# Crystals that contain potassium and their density, volume per atom and minimum direct gap

This section reports the density, volume per atom and minimum direct gap of 18 crystals that contain potassium. The values were computed at the optB88-vdW level using CP2K. Mean atomic masses are taken from the formula of each crystal.

```
crystal,structure,mean atomic mass (u),density (g/cm³),volume per atom (Å³),minimum direct gap (eV)
K2PtC2,P-3m1,59,4.2,23.8,0.98
KAuCl4,P2_1/c,63,3.8,27.4,1.06
KCaBi,P4/nmm,96,3.9,40.8,1.18
K2PdSe2,Immm,69,4.2,27.1,1.22
K2PdS2,Immm,50,3.4,24.1,1.51
K2PdO2,Immm,43,4.4,16.3,1.56
KAg2PS4,I-42m,52,3.8,22.9,1.60
KBiS2,R-3m,78,4.7,27.9,1.72
K2GaInS4,I-4,49,3.0,27.1,1.95
KLaTe2,R-3m,108,4.6,38.9,1.98
KAuF4,I4/mcm,52,5.0,17.2,2.28
KBrF4,I4/mcm,32,3.1,17.7,3.03
KBr,rock salt,60,2.8,35.4,4.34
CsKNaYCl6,F-43m,50,2.7,30.1,5.04
K2NaInF6,Fm-3m,33,3.5,15.9,5.35
K3NaS2O8,P-3m1,24,2.7,14.5,5.61
KF,rock salt,29,2.6,18.9,6.27
K2NaAlF6,Fm-3m,24,3.0,13.3,7.31
```

The volume per atom ranges from 13.3 Å³ for K2NaAlF6 to 40.8 Å³ for KCaBi. In general, the mean atomic mass rises with the volume per atom, though not in every case. The tendency does not hold for K2GaInS4 and KAg2PS4: K2GaInS4 has the larger volume per atom, 27.1 Å³ against 22.9 Å³, but a lower mean atomic mass, 49 u against 52 u. The volume per atom increases at every step of the series K2PdO2 16.3 Å³, K2PdS2 24.1 Å³, K2PdSe2 27.1 Å³.